Table of maximum atomic spin moment and maximum gap near the Fermi level for point defects in crystals that contain oxygen

We calculated the maximum atomic spin moment and maximum gap near the Fermi level of 11 point defects in crystals that contain oxygen with PBE. The calculations were run in Quantum ESPRESSO 7.5, and the results are collected in the table below.

<table>
<tr><th>crystal</th><th>crystal structure</th><th>defect</th><th>max. spin moment of an atom (μB)</th><th>max. gap near the Fermi level (eV)</th></tr>
<tr><td>ScFe2BiO6</td><td>R3</td><td>Bi vacancy, cell of 39 atoms</td><td>3.401</td><td>0.292</td></tr>
<tr><td>Na5MnO4</td><td>Pmn2_1</td><td>12.5% N</td><td>2.784</td><td>0.352</td></tr>
<tr><td>Mg2Zn2CdO5</td><td>R3m</td><td>16.7% Mn</td><td>3.717</td><td>0.422</td></tr>
<tr><td>Li2MgMn3O8</td><td>R-3m</td><td>F interstitial, cell of 29 atoms</td><td>2.383</td><td>0.828</td></tr>
<tr><td>BaTiO3</td><td>Amm2</td><td>F interstitial, cell of 31 atoms</td><td>0.415</td><td>1.164</td></tr>
<tr><td>SnSiO4</td><td>P2_1</td><td>P-doped, cell of 24 atoms</td><td>0.375</td><td>1.293</td></tr>
<tr><td>Mg2SnO4</td><td>Imma</td><td>Cu-doped, cell of 28 atoms</td><td>0.601</td><td>1.387</td></tr>
<tr><td>CaMoO4</td><td>I4_1/a</td><td>12.5% N</td><td>0.500</td><td>1.985</td></tr>
<tr><td>Hf2GeO6</td><td>C222</td><td>16.7% N</td><td>0.611</td><td>2.732</td></tr>
<tr><td>Al2O3</td><td>R-3c</td><td>Si-doped, cell of 40 atoms</td><td>0.179</td><td>4.191</td></tr>
<tr><td>SiGeO4</td><td>I-4</td><td>Ga-doped, cell of 30 atoms</td><td>0.135</td><td>4.367</td></tr>
</table>

The largest maximum gap near the Fermi level in the table belongs to Ga-doped SiGeO4 (4.367 eV). The smallest maximum gap near the Fermi level belongs to the Bi vacancy in ScFe2BiO6 (0.292 eV). As a rule, crystals with a larger maximum gap near the Fermi level have a smaller maximum atomic spin moment, though the tendency is not strict.

One exception is Hf2GeO6 with 16.7% N. Its maximum gap near the Fermi level is larger than that of the F interstitial in BaTiO3 (2.732 eV against 1.164 eV), yet its maximum atomic spin moment is larger (0.611 μB against 0.415 μB). Another case that does not follow the tendency involves CaMoO4 with 12.5% N and P-doped SnSiO4. With 1.985 eV, the maximum gap near the Fermi level of CaMoO4 with 12.5% N is larger than the 1.293 eV of P-doped SnSiO4, while the maximum atomic spin moment of CaMoO4 with 12.5% N is larger, 0.500 μB against 0.375 μB.